## Results for crystals that contain titanium: elastic constant C13, elastic constant C44 and Debye temperature

Below are elastic constant C13, elastic constant C44 and Debye temperature of 10 crystals that contain titanium. All values come from PET-OMat-S calculations run in UPET.

```
crystal	C13 (GPa)	C44 (GPa)	elastic Debye temperature (K)
Ti2CrWC4 (R-3m)	161	176	685
HfTiNbN3 (P3m1)	212	174	556
Ti2NbN3 (P-3m1)	212	168	699
TiSi4GeN8 (I-4)	168	152	818
TiWSe2 (P-3m1)	123	133	376
TiNiSi (P-62m)	133	121	551
TiNbSi (P-62m)	119	105	517
TiTaCo6 (P-6m2)	124	78	432
TiNbPb2O6 (P4/mmm)	110	64	426
TiVC (P3m1)	76	36	500
```

Crystals with a higher Debye temperature mostly have a higher elastic constant C13. Not every pair follows this. For TiVC the Debye temperature is 500 K, for TiWSe2 it is 376 K, yet the elastic constant C13 of TiVC, at 76 GPa, is lower than the 123 GPa of TiWSe2. The Debye temperature spans 376 K (TiWSe2) to 818 K (TiSi4GeN8). Mean Debye temperature: 691 K for the 3 crystals that contain nitrogen, 498 K for the rest.